Listed here are 8 crystals of three elements with their maximum zone-centre phonon frequency without LO shift, transverse speed of sound and Poisson's ratio, as calculated with r2SCAN in the unnamed code.

| crystal | structure | max. phonon at Γ, no LO shift (cm⁻¹) | transverse speed of sound (km/s) | Poisson's ratio |
|---|---|---|---|---|
| GaBO3 | R-3c | 1251.30 | 4.849 | 0.27 |
| Ge2CO6 | C2 | 1070.51 | 3.250 | 0.27 |
| W2MoC3 | P-6m2 | 723.62 | 4.566 | 0.21 |
| Nb2Si2C3 | I4/mmm | 717.96 | 4.079 | 0.30 |
| Sc5InN6 | P2/m | 652.81 | 5.432 | 0.21 |
| NbWMo2 | Heusler | 251.62 | 3.125 | 0.30 |
| K2Na3Cl5 | I4/mmm | 238.44 | 2.487 | 0.26 |
| GaAgTe2 | I-42d | 200.62 | 1.747 | 0.33 |

Where one crystal has a higher maximum zone-centre phonon frequency without LO shift than another, its transverse speed of sound is usually higher too. Compare Ge2CO6 and Sc5InN6. Although the maximum zone-centre phonon frequency without LO shift of Ge2CO6 (1070.51 cm⁻¹) is higher than that of Sc5InN6 (652.81 cm⁻¹), the transverse speed of sound of Ge2CO6 (3.250 km/s) is lower than that of Sc5InN6 (5.432 km/s).